**Density of states near the Fermi level and net spin moment per atom of sheets that contain vanadium**

The table lists density of states near the Fermi level and net spin moment per atom for 10 sheets that contain vanadium. All values were calculated with PBE+D3(BJ) in GPAW.

\begin{tabular}{lrrr}
\hline
crystal & form & DOS within 0.2 eV of the Fermi level (states/eV per atom) & net moment per atom (μB) \\
\hline
HfVSe4 & single layer & 0.4 & 0.19 \\
TiVTe2Se2 & 2 layers & 0.5 & 0.22 \\
VTe2 & 5 layers & 0.7 & 0.23 \\
TaVSnS6 & 2 layers & 0.5 & 0.14 \\
HfVTe4 & 2 layers & 0.5 & 0.23 \\
VPtTe2Se2 & single layer & 0.5 & 0.14 \\
VS2 & parallel, S over a hollow & 0.4 & 0.29 \\
VBrClO & 2 layers & 0.4 & 0.25 \\
VSe2 & single layer & 0.5 & 0.19 \\
VCl3 & 2 layers & 1.0 & 0.50 \\
\hline
\end{tabular}

Mean net spin moment per atom: 0.18 μB for the 4 crystals that contain selenium, 0.27 μB for the others. Across these crystals, net spin moment per atom does not follow density of states near the Fermi level in any clear way.